For 8 crystals of the CdI2 type, lattice parameter c, Fermi velocity and mean nearest-neighbour distance were computed at the r2SCAN+D3(BJ) level using the unnamed plane-wave code and are summarized in the table.

| crystal | c (Å) | mean Fermi velocity (×10⁵ m/s) | mean nearest-neighbour distance (Å) |
|---|---|---|---|
| TaO2 | 4.706 | 3.1 | 2.07 |
| VS2 | 5.785 | 3.1 | 2.34 |
| TiSe2 | 6.043 | 3.5 | 2.55 |
| HfTe2 | 6.765 | 3.6 | 2.88 |
| NiSe2 | 4.936 | 4.9 | 2.38 |
| SiTe2 | 6.733 | 5.2 | 2.71 |
| TaS2 | 5.926 | 5.3 | 2.46 |
| PdSe2 | 4.875 | 5.4 | 2.52 |

Crystals with a larger mean nearest-neighbour distance tend to have a larger lattice parameter c. For PdSe2 and VS2 the trend does not hold: PdSe2 has the larger mean nearest-neighbour distance (2.52 Å, 2.34 Å for VS2), and its lattice parameter c of 4.875 Å is smaller than the 5.785 Å of VS2. HfTe2 has the largest mean nearest-neighbour distance in the table (2.88 Å), and TaO2 has the smallest mean nearest-neighbour distance (2.07 Å).